## Computed effective electron mass and band gap for a set of crystals that contain lithium

For 10 crystals that contain lithium, the table reports effective electron mass and band gap as obtained from calculations with mBJ. These calculations were carried out in VASP 6.6.1. Before these calculations, all structures had been relaxed with LDA. The mean atomic mass is not a calculated result. It follows directly from the chemical formula.

```
crystal     structure  mean atomic mass (u)  electron mass (mₑ)  band gap (eV)
LiAlO2           R-3m                    16                 0.6          8.705
LiAlTe2          R-3m                    72                 0.3          0.599
LiAlS2           R-3m                    25                 0.5          3.549
LiAlSe2          R-3m                    48                 0.4          2.270
Li2TeO3            Cc                    32                 1.4          3.676
KLi4TaO5          P-1                    30                 4.0          6.235
LiTaNbAgO6         R3                    48                 1.5          2.116
Na3LiS4         P-3m1                    26                 0.7          2.554
Li2TaSbO6          R3                    41                 0.7          4.538
Li2HfMoO6         R-3                    38                 0.9          2.987
```

Where the mean atomic mass is higher, the band gap is usually smaller. The trend does not hold for Li2TaSbO6 relative to Na3LiS4. The mean atomic mass is higher for Li2TaSbO6 (41 u) than for Na3LiS4 (26 u). The band gap of Li2TaSbO6 (4.538 eV) is nonetheless larger than that of Na3LiS4 (2.554 eV). A mean band gap of 4.710 eV is found for the 6 crystals that contain oxygen. The other crystals give a mean of 2.243 eV.